Status of the mean nearest-neighbour distance, effective hole mass and band gap calculations for crystals of space group I4_1/amd

So far I have finished 7 crystals of space group I4_1/amd. The table shows their mean nearest-neighbour distance, effective hole mass and band gap, all calculated with WC in SIESTA. Band gaps calculated with WC are usually smaller than measured ones.

```
crystal	mean nearest-neighbour distance (Å)	hole mass (mₑ)	band gap (eV)
ZrSiO4	1.7190	2.2	4.56
BaLi2O2	1.9923	1.1	2.65
SnSiO4	1.7230	2.3	1.76
BaAg2O2	2.1768	0.6	1.72
BaAu2O2	2.1523	0.4	1.60
BaCu2O2	1.9898	0.9	1.44
HfCdN2	2.2081	0.6	0.66
```

Broadly, a crystal with a larger band gap has a smaller mean nearest-neighbour distance in these results. The trend does not hold for BaAg2O2 and BaCu2O2. Although the band gap of BaAg2O2 is larger (1.72 eV compared with 1.44 eV), its mean nearest-neighbour distance of 2.1768 Å is larger than the 1.9898 Å of BaCu2O2. Down the group, the band gap goes up and down rather than in one direction: BaCu2O2 1.44 eV, BaAg2O2 1.72 eV, BaAu2O2 1.60 eV.